Calculated distance to the site's neighbours and change in volume per atom across arsenic-doped crystals that contain silicon

The table below collects the calculated distance to the site's neighbours and change in volume per atom of 14 arsenic-doped crystals that contain silicon, obtained with PBEsol in GPAW.

```
crystal   crystal structure                      defect  mean distance to neighbours (Å)  change in volume (%)
Si4SnC5                P3m1  As-doped, cell of 40 atoms                             2.26                  3.50
CoSi2              fluorite  As-doped, cell of 24 atoms                             2.32                  0.89
Si                     C2/m  As-doped, cell of 32 atoms                             2.42                  0.19
Si7Ge                    Cm  As-doped, cell of 32 atoms                             2.43                 −0.16
Si11Ge                 Pmm2  As-doped, cell of 24 atoms                             2.43                  0.06
SiSn            zinc blende  As-doped, cell of 32 atoms                             2.49                 −0.68
Si3Ge4Sn               P3m1  As-doped, cell of 32 atoms                             2.50                  0.38
Si5Ge9                  R3m  As-doped, cell of 42 atoms                             2.50                  0.59
SiGe7                   R3m  As-doped, cell of 32 atoms                             2.51                  1.16
FeSi                  P2_13  As-doped, cell of 32 atoms                             2.57                  0.84
CoNi3Si8               Cmmm  As-doped, cell of 24 atoms                             2.58                  1.85
W3MoSi8                Cmmm  As-doped, cell of 24 atoms                             2.65                  0.95
Mo3Si                 Pm-3n  As-doped, cell of 32 atoms                             2.74                  0.33
Ti4AlSi3             I4/mmm  As-doped, cell of 32 atoms                             2.76                  0.63
```

Of the crystals listed, As-doped Ti4AlSi3 has the largest distance to the site's neighbours, 2.76 Å, and As-doped Si4SnC5 the smallest, 2.26 Å. No clear connection between the distance to the site's neighbours and the change in volume per atom appears in these data. As-doped SiSn and As-doped SiGe7 have nearly the same distance to the site's neighbours (2.49 Å and 2.51 Å) but clearly different changes in volume per atom (−0.68 % and 1.16 %).